**Results for point defects in crystals that contain zirconium: change in volume per atom and distance to the site's neighbours**

The table lists the change in volume per atom and distance to the site's neighbours of 14 point defects in crystals that contain zirconium, calculated with r2SCAN in the unnamed code.

```json
[
  {"crystal": "ZrTa2C3", "crystal structure": "P-3m1", "defect": "Ti-doped, cell of 24 atoms", "change in volume (%)": -1.7, "mean distance to neighbours (Å)": 2.26},
  {"crystal": "Sc9ZrIn2", "crystal structure": "P4/mmm", "defect": "11.1% Hf", "change in volume (%)": -1.2, "mean distance to neighbours (Å)": 3.17},
  {"crystal": "ZrRuAs", "crystal structure": "P-62m", "defect": "Mo-doped, cell of 27 atoms", "change in volume (%)": -1.1, "mean distance to neighbours (Å)": 3.02},
  {"crystal": "SrZrO3", "crystal structure": "Pnma", "defect": "Ta-doped, cell of 40 atoms", "change in volume (%)": -0.7, "mean distance to neighbours (Å)": 2.02},
  {"crystal": "Zr2HfTiO8", "crystal structure": "I-42m", "defect": "Nb-doped, cell of 60 atoms", "change in volume (%)": -0.3, "mean distance to neighbours (Å)": 2.17},
  {"crystal": "ZrHfTi2O8", "crystal structure": "Cm", "defect": "V-doped, cell of 36 atoms", "change in volume (%)": -0.3, "mean distance to neighbours (Å)": 1.95},
  {"crystal": "ZrHf3O8", "crystal structure": "Amm2", "defect": "Sc-doped, cell of 24 atoms", "change in volume (%)": 0.1, "mean distance to neighbours (Å)": 2.09},
  {"crystal": "Zr5Ga2C3", "crystal structure": "R-3m", "defect": "Zn-doped, cell of 30 atoms", "change in volume (%)": 0.1, "mean distance to neighbours (Å)": 3.18},
  {"crystal": "ZrHfTi2Si8", "crystal structure": "Cm", "defect": "12.5% Ta", "change in volume (%)": 0.1, "mean distance to neighbours (Å)": 2.70},
  {"crystal": "ZrTi2N3", "crystal structure": "I4/mmm", "defect": "Mo-doped, cell of 30 atoms", "change in volume (%)": 0.3, "mean distance to neighbours (Å)": 2.25},
  {"crystal": "ZrHfN", "crystal structure": "Cmmm", "defect": "C-doped, cell of 24 atoms", "change in volume (%)": 0.7, "mean distance to neighbours (Å)": 2.28},
  {"crystal": "Zr6CN3", "crystal structure": "R3", "defect": "F-doped, cell of 30 atoms", "change in volume (%)": 0.8, "mean distance to neighbours (Å)": 2.40},
  {"crystal": "ZrTiPt2Si4", "crystal structure": "Pm", "defect": "25% Au", "change in volume (%)": 2.0, "mean distance to neighbours (Å)": 2.73},
  {"crystal": "ZrSiO4", "crystal structure": "I4_1/a", "defect": "Sb-doped, cell of 48 atoms", "change in volume (%)": 2.9, "mean distance to neighbours (Å)": 1.96}
]
```

No crystal in the table exceeds the distance to the site's neighbours of Zn-doped Zr5Ga2C3 (3.18 Å), and none falls below that of V-doped ZrHfTi2O8 (1.95 Å). The distance to the site's neighbours does not follow the change in volume per atom in any clear way here. The mean distance to the site's neighbours is 2.04 Å for the 5 crystals that contain oxygen and 2.67 Å for all others.